### Computed lattice parameter a and minimum direct gap for a set of crystals with the spinel structure

Calculations with r2SCAN in VASP gave the lattice parameter a and minimum direct gap of the 10 crystals with the spinel structure shown below.

| crystal | a (Å) | minimum direct gap (eV) |
|---|---|---|
| La2CdS4 | 11.7390 | 1.543 |
| MgIn2S4 | 10.7963 | 2.201 |
| CaCo2Se4 | 10.6455 | 1.066 |
| K2MoO4 | 9.9300 | 5.025 |
| CaIn2O4 | 9.3036 | 2.599 |
| CdRh2O4 | 8.8150 | 1.236 |
| MnRh2O4 | 8.6201 | 1.175 |
| Mg2SnO4 | 8.5667 | 2.703 |
| CoRh2O4 | 8.5055 | 1.013 |
| Ge2SiN4 | 8.0615 | 2.234 |

Within this set, the minimum direct gap does not follow the lattice parameter a in any recognizable way.